### Computed maximum atomic spin moments of crystals that contain nitrogen

We calculated the maximum atomic spin moments of 13 crystals that contain nitrogen with PBE. The calculations were run in FLEUR, and the results are collected in the table below. Before these calculations, the structures had been relaxed with another method, PBEsol. The mean atomic mass needs no calculation of this kind, since it is fixed by the formula of each crystal.

\begin{tabular}{lrrr}
\hline
crystal & structure & mean atomic mass (u) & max. spin moment of an atom (μB) \\
\hline
Cr3CN2 & Immm & 33 & 1.516 \\
Ce2AsN & P3m1 & 92 & 0.764 \\
CrN & I4/mmm & 33 & 2.092 \\
Ti4CrN3 & P6\_3/mmc & 36 & 2.223 \\
ZrHfCrN3 & I4mm & 61 & 2.368 \\
Zr2CrN & P6\_3/mmc & 62 & 2.333 \\
Zr2VN & P6\_3/mmc & 62 & 1.184 \\
Mn3PdN & Pm-3m & 57 & 2.705 \\
HoN & rock salt & 89 & 3.876 \\
Mn9Cu3CN2 & P-3m1 & 48 & 1.867 \\
HfTiCrN3 & Imm2 & 53 & 2.113 \\
CrW3CN3 & Pm & 82 & 1.155 \\
ZrHf2TiVN5 & Imm2 & 62 & 1.010 \\
\hline
\end{tabular}

In this table the maximum atomic spin moment and the mean atomic mass show no clear relation to each other. Among these crystals the maximum atomic spin moment is largest for HoN and smallest for Ce2AsN, with values of 3.876 μB and 0.764 μB.